The table below lists the formation energy, density and mean nearest-neighbour distance of 14 crystals of four elements, all calculated with SevenNet-0 in SevenNet 0.13.0.

| crystal | formation energy (eV/atom) | density (g/cm³) | mean nearest-neighbour distance (Å) |
|---|---|---|---|
| NiPd2IrGe2 (P-4m2) | −0.4208 | 11.3 | 2.45 |
| Hf3Ti3Al2Ni (Amm2) | −0.3237 | 8.1 | 2.68 |
| Zr3HfNb2Zn6 (Cmm2) | −0.1186 | 7.9 | 2.76 |
| Ba2TaAsO6 (P4/mmm) | −2.4803 | 7.2 | 2.19 |
| Ca2TaTlO6 (P4/mmm) | −2.2058 | 6.5 | 2.17 |
| Sr2TaAlO6 (P4/mmm) | −3.0598 | 6.4 | 2.10 |
| Sr2RuSnO6 (P4/mcc) | −1.9902 | 6.2 | 2.15 |
| BaCuOF (P4/nmm) | −2.0080 | 6.0 | 2.42 |
| BaSrTi2O6 (P4/mmm) | −3.1543 | 5.4 | 2.15 |
| Ti2AlRuO6 (R3) | −2.4684 | 5.3 | 1.94 |
| ZnCdCu2F8 (Cmme) | −1.8182 | 5.3 | 1.98 |
| Ca2ScTaO6 (P4/mmm) | −3.0975 | 5.1 | 2.12 |
| BaNaZr2O6 (P4/mmm) | −2.7971 | 4.8 | 2.29 |
| Si2Sb3AsO14 (P3) | −1.5327 | 4.1 | 1.80 |

No crystal in the table exceeds the density of NiPd2IrGe2, which is 11.3 g/cm³, and none falls below that of Si2Sb3AsO14, which is 4.1 g/cm³. Crystals with a higher density tend, on the whole, to have a larger mean nearest-neighbour distance as well. Compare Sr2TaAlO6 with BaNaZr2O6: Sr2TaAlO6 has the higher density, 6.4 g/cm³ as against 4.8 g/cm³, and yet its mean nearest-neighbour distance (2.10 Å) is smaller than that of BaNaZr2O6 (2.29 Å). Comparing Ca2TaTlO6 with BaCuOF gives another exception. Although Ca2TaTlO6 has the higher density, at 6.5 g/cm³ against 6.0 g/cm³, its mean nearest-neighbour distance of 2.17 Å is smaller than the 2.42 Å found for BaCuOF.